I calculated the density of states near the Fermi level and Fermi velocity of 7 crystals of the CsCl type with rSCAN, using Quantum ESPRESSO, and the table lists the results. Before these calculations I relaxed the crystal structures with a different method, PBEsol. I did not calculate the mean atomic mass: it follows from the formula alone.

| crystal | DOS within 0.2 eV of the Fermi level (states/eV per atom) | mean atomic mass (u) | mean Fermi velocity (×10⁵ m/s) |
|---|---|---|---|
| ScZn | 0.741 | 55.2 | 4.29 |
| FePd | 1.078 | 81.1 | 3.67 |
| LaZn | 0.922 | 102.1 | 4.49 |
| CoSi | 0.364 | 43.5 | 3.50 |
| ZnAu | 0.226 | 131.2 | 15.30 |
| MnCo | 0.777 | 56.9 | 3.68 |
| FePt | 1.128 | 125.5 | 3.83 |

- I see a general tendency for the mean atomic mass to be higher in crystals whose Fermi velocity is higher.
- ScZn has a higher Fermi velocity than FePd (4.29 ×10⁵ m/s against 3.67 ×10⁵ m/s), yet its mean atomic mass is lower: 55.2 u against 81.1 u.
- I find the highest Fermi velocity for ZnAu and the lowest for CoSi, at 15.30 ×10⁵ m/s and 3.50 ×10⁵ m/s respectively.
- Averaged over the 3 crystals that contain zinc, the Fermi velocity comes to 8.03 ×10⁵ m/s, against 3.67 ×10⁵ m/s for the rest.